**Status of the distance to the site's neighbours and change in volume per atom calculations for point defects in crystals that contain tin**

I have now computed distance to the site's neighbours and change in volume per atom for 12 point defects in crystals that contain tin with PBE+D3(BJ), running GPAW 26.7.0, and the results are collected in the following table.

| crystal | crystal structure | defect | mean distance to neighbours (Å) | change in volume (%) |
|---|---|---|---|---|
| TiSnSeS3 | P3m1 | Ga-doped, cell of 24 atoms | 2.469 | -3.9 |
| ZrSn3Se8 | P-3m1 | P-doped, cell of 36 atoms | 2.596 | -1.4 |
| HfSnSe4 | P-3m1 | Sb-doped, cell of 24 atoms | 2.747 | 0.2 |
| WSnSe2S2 | P3m1 | Mo-doped, cell of 24 atoms | 2.523 | -0.1 |
| Sn2SeS3 | P3m1 | 8.33% Br, −1% biaxial strain in the (0001) plane | 2.851 | 2.0 |
| SnSeS | P3m1 | P-doped, cell of 24 atoms | 2.618 | -2.6 |
| TaSnSe4 | P-3m1 | 25% Nb | 2.626 | 0.1 |
| Zr2Sn2SeS7 | P3m1 | In-doped, cell of 36 atoms | 2.619 | -0.8 |
| Sn4Se7S | P3m1 | I-doped, cell of 36 atoms | 3.077 | 2.4 |
| TiSnSe2S2 | P2/m | Sb-doped, cell of 24 atoms | 2.650 | 0.2 |
| HfSn4S10 | P-3m1 | 10% Sb | 3.046 | 2.4 |
| Sn4Te3S5 | Cm | 25% Al | 2.528 | -4.6 |

I see a general tendency for a larger change in volume per atom to go with a larger distance to the site's neighbours. I note an exception in Mo-doped WSnSe2S2 compared with P-doped SnSeS: its change in volume per atom is larger (-0.1 % versus -2.6 %), while its distance to the site's neighbours is smaller (2.523 Å versus 2.618 Å).